The table lists the maximum shift of a host atom and density of states near the Fermi level of 14 palladium vacancies, as calculated with PBE in VASP 6.6.1.

| crystal | crystal structure | defect | max. shift of a host atom (Å) | DOS within 0.4 eV of the Fermi level (states/eV per atom) |
|---|---|---|---|---|
| CdPd5Se | P4/mmm | Pd vacancy (12-fold site), cell of 27 atoms | 0.073 | 0.409 |
| Al2Pd3 | I4/mmm | Pd vacancy (14-fold site), cell of 24 atoms | 0.071 | 0.352 |
| AlPd | CsCl type | Pd vacancy, cell of 31 atoms | 0.066 | 0.351 |
| PdSe2 | Pa-3 | Pd vacancy, cell of 23 atoms | 0.070 | 0.574 |
| MnPd | CsCl type | Pd vacancy, cell of 31 atoms | 0.106 | 0.605 |
| PdAs2 | Pa-3 | Pd vacancy, cell of 23 atoms | 0.147 | 0.442 |
| CoPd | R-3m | Pd vacancy, cell of 31 atoms | 0.071 | 1.290 |
| SrPd2As2 | P4/nmm | Pd vacancy (5-fold site), cell of 29 atoms | 0.104 | 0.494 |
| Fe3Pd | Cu3Au type | Pd vacancy, cell of 31 atoms | 0.069 | 1.144 |
| FePd | R-3m | Pd vacancy, cell of 31 atoms | 0.057 | 1.020 |
| HfPd2 | I4/mmm | Pd vacancy, +2.4% biaxial strain in the (001) plane, cell of 26 atoms | 0.140 | 0.556 |
| FeCoPd | I4mm | Pd vacancy, cell of 26 atoms | 0.047 | 0.956 |
| Ag3Pd | Cu3Au type | Pd vacancy, cell of 31 atoms | 0.015 | 0.286 |
| NiPdAs | P-62m | Pd vacancy, cell of 26 atoms | 0.186 | 0.573 |

Within this set, the density of states near the Fermi level and the maximum shift of a host atom vary without a clear connection. A mean maximum shift of a host atom of 0.146 Å is found for the 3 crystals that contain arsenic. For the others, the mean is 0.071 Å.